Below you will find 11 crystals that contain phosphorus. Their minimum direct gaps were calculated with HSE06, and VASP was the program used. Before these calculations, the crystal structures had been relaxed with LDA. Strictly speaking, the mean atomic mass is not a result of these calculations but a value that follows from the formula.

```
crystal      structure  mean atomic mass (u)  minimum direct gap (eV)
Al3In3As5P        P3m1                 69.25                      1.5
GaInAsP            R3m                 72.61                      0.9
Ga4PN3           P-43m                 43.99                      0.7
In2AsP           P-4m2                 83.88                      1.2
Ga3SbP2           P3m1                 65.48                      0.6
GaAlP2            P3m1                 39.66                      2.6
Al3GaAsP3          R3m                 39.81                      2.7
CeFe4P12          Im-3                 43.25                      1.6
Al3As2P           Imm2                 43.63                      2.3
Al2Ga3As2P3        R3m                 50.59                      2.2
AlP           wurtzite                 28.98                      3.3
```

A quick scan shows that the minimum direct gap ranges from 0.6 eV for Ga3SbP2 up to 3.3 eV for AlP. As a general pattern, the minimum direct gap tends to be smaller where the mean atomic mass is higher. Some crystals may not follow it. Not every pair follows it. Compare Al3In3As5P and Ga4PN3: the mean atomic mass of Al3In3As5P is 69.25 u, that of Ga4PN3 is 43.99 u, but for the minimum direct gap we find 1.5 eV for Al3In3As5P and 0.7 eV for Ga4PN3, so the minimum direct gap of Al3In3As5P is larger. On average, the minimum direct gap is 2.4 eV for the 6 crystals that contain aluminium and 1.0 eV for the remaining ones.